The table below lists the work function and density of states near the Fermi level of 8 films that contain titanium, as calculated with vdW-DF-cx in SIESTA. The crystal structures used in these calculations had previously been relaxed with PBE.

```
crystal          crystal structure    film  work function (eV)  DOS within 0.2 eV of the Fermi level (states/eV per atom)
ZrTiCS(11-20)                  R3m   8.4 Å               3.213                                                       0.51
TiSi(100)                     Cmmm   7.3 Å               3.657                                                       0.71
TiAl2(001)                I4_1/amd  18.2 Å               4.032                                                       0.46
Ti2AlGa(110)                  Pmmm   6.9 Å               4.112                                                       1.15
TiMoN2(10-10)                P-3m1   7.4 Å               4.134                                                       0.60
TiMoSi2Ge2(100)                 C2   6.3 Å               4.306                                                       0.68
TiNiSi2(100)                Pmn2_1   5.7 Å               4.349                                                       0.75
TiSiGe(110)                   F222   6.4 Å               4.582                                                       0.48
```

In these data the density of states near the Fermi level shows no consistent dependence on the work function. The density of states near the Fermi level is highest for Ti2AlGa(110), with 1.15 states/eV per atom, and lowest for TiAl2(001), with 0.46 states/eV per atom.